# Calculated degree of spin polarisation near the Fermi level and maximum atomic spin moment of crystals of space group P3m1

For 9 crystals of space group P3m1, the degree of spin polarisation near the Fermi level and maximum atomic spin moment were calculated with GPAW 26.7.0 with local orbitals at the LDA level and are given in the table. Before the calculations, the structures were relaxed using rev-vdW-DF2. The mean atomic mass given in the table is obtained from the formula, not from the calculations.

\begin{tabular}{lrrr}
\hline
crystal & degree of spin polarisation (\%) & max. spin moment of an atom (μB) & mean atomic mass (u) \\
\hline
NbVSe2S2 & 2 & 0.597 & 60.99 \\
NbReTe4 & 26 & 0.667 & 131.59 \\
HfVSe2S2 & 68 & 1.067 & 75.25 \\
VSnSe2S2 & 79 & 1.102 & 65.29 \\
TiVPtSe6 & 44 & 1.169 & 85.30 \\
HfVPtSe6 & 66 & 1.266 & 99.82 \\
ZrVPtSe6 & 62 & 1.270 & 90.12 \\
VPtSnSe6 & 71 & 1.339 & 93.17 \\
VGe2SbTe5 & 93 & 1.986 & 106.22 \\
\hline
\end{tabular}

- The largest maximum atomic spin moment in the table is that of VGe2SbTe5, 1.986 μB, and the smallest is that of NbVSe2S2, 0.597 μB.
- The degree of spin polarisation near the Fermi level and the maximum atomic spin moment tend to increase together: crystals with a higher degree of spin polarisation near the Fermi level mostly have a larger maximum atomic spin moment.
- One exception is VSnSe2S2. Its degree of spin polarisation near the Fermi level is higher than that of ZrVPtSe6 (79 % against 62 %), but its maximum atomic spin moment, 1.102 μB, is smaller than that of ZrVPtSe6, 1.270 μB.
- For the 3 crystals that contain sulfur, the mean maximum atomic spin moment is 0.922 μB. The rest have a mean of 1.283 μB.